**Gap between filled and empty levels and substitution energy computed for silver-doped crystals**

The table lists the gap between filled and empty levels and substitution energy of 7 silver-doped crystals, as calculated with r2SCAN in the unnamed plane-wave code.

| crystal | crystal structure | defect | gap between filled and empty levels (eV) | substitution energy (eV) |
|---|---|---|---|---|
| Zn4CdTe4Se | Imm2 | Ag-doped, cell of 50 atoms | 0.000 | 1.5 |
| In2S3 | R-3c | Ag-doped, cell of 40 atoms | 0.290 | 3.1 |
| InCuTe2 | I-42d | Ag-doped, cell of 32 atoms | 0.427 | 0.0 |
| Zn2GaCuS4 | I-42m | Ag-doped, cell of 32 atoms | 0.000 | 2.1 |
| Cu3N | ReO3 type | Ag-doped, cell of 32 atoms | 0.252 | 0.8 |
| Ta2O5 | C2/c | Ag-doped, cell of 28 atoms | 0.663 | 13.8 |
| Cd2AsP3 | C2 | Ag-doped, cell of 24 atoms | 0.000 | 1.2 |

For these crystals, the gap between filled and empty levels shows no clear dependence on the substitution energy. Defect energies are given for neutral defects, with atoms exchanged with the pure elements.